## Band gap on the k-point mesh, net spin moment per atom and volume per atom computed for crystals that contain zinc

For this table I ran VASP 6.6.1 with PBE+U on 10 crystals that contain zinc and took their band gap on the k-point mesh, net spin moment per atom and volume per atom from the output. Zero stands for any gap under 0.1 eV.

```
crystal     structure  gap on the k-point mesh (eV)  net moment per atom (μB)  volume per atom (Å³)
Gd2ZnBi2         Ibam                          0.00                     2.934                 29.11
Gd4Zn3Si5       P-6m2                          0.00                     2.402                 19.98
Gd3ZnNi3         Cmcm                          0.00                     3.140                 19.56
EuZn5Ga      P6_3/mmc                          0.00                     1.013                 18.30
Cs2ZnCo2O4       C2/c                          1.69                     0.000                 17.30
NaZn3FeF9       P-6c2                          1.61                     0.286                 14.66
Zn4InFeO7    P6_3/mmc                          0.89                     0.384                 12.46
Zn2CrFeO5    P6_3/mmc                          0.92                     0.889                 11.61
Zn2CrGaO5    P6_3/mmc                          1.86                     0.333                 11.41
ScMn3ZnO8      P6_3mc                          0.00                     0.769                 11.13
```

Of all the crystals here, Gd3ZnNi3 has the largest net spin moment per atom, 3.140 μB, and Cs2ZnCo2O4 the smallest net spin moment per atom, 0.000 μB. As far as I can see, band gap on the k-point mesh tends to drop as net spin moment per atom rises in this set. Compare Zn2CrFeO5 with Zn4InFeO7. The net spin moment per atom of Zn2CrFeO5 is 0.889 μB, that of Zn4InFeO7 0.384 μB, but the band gap on the k-point mesh of Zn2CrFeO5, 0.92 eV, is larger than that of Zn4InFeO7, 0.89 eV. I averaged the net spin moment per atom separately: 2.825 μB for the 3 crystals that contain gadolinium, and 0.525 μB for the rest.